## The density of states near the Fermi level and work function of films that contain copper from calculation

I ran LDA calculations in GPAW 26.7.0 for 12 films that contain copper, and the table gives their density of states near the Fermi level and work function. The geometries come from a prior relaxation carried out with r2SCAN.

```
crystal         crystal structure    film  DOS within 0.2 eV of the Fermi level (states/eV per atom)  work function (eV)
Cu2PS4(101)                 I-42m  13.8 Å                                                        0.9                5.93
Al2CuIr(110)                 Cmme   8.6 Å                                                        0.4                4.96
TiAlCu2(110)              Heusler   8.4 Å                                                        0.6                4.76
HfCu2P2(0001)               P-3m1  12.1 Å                                                        0.2                4.75
Al3Cu2Ag(110)                P2/m   9.5 Å                                                        0.3                4.52
Ti2AlCu(110)                 Pmmm   6.9 Å                                                        1.2                4.50
Al2Cu(111)           antifluorite   6.6 Å                                                        0.5                4.46
MgAl2Cu(001)                 Cmcm  14.1 Å                                                        0.4                4.43
Cu2Sn3(0001)             P6_3/mmc  12.6 Å                                                        0.5                4.41
AlCu(11-20)               WC type   5.5 Å                                                        0.5                4.30
LaCuAuGe2(100)              I-4m2  10.7 Å                                                        0.4                4.22
Zr2Cu(001)                 I4/mmm  22.1 Å                                                        1.1                4.16
```

In this table, the work function and the density of states near the Fermi level show no clear relation. Although Ti2AlCu(110) and MgAl2Cu(001) match closely in work function (4.50 eV against 4.43 eV), their density of states near the Fermi level is clearly different (1.2 states/eV per atom against 0.4 states/eV per atom).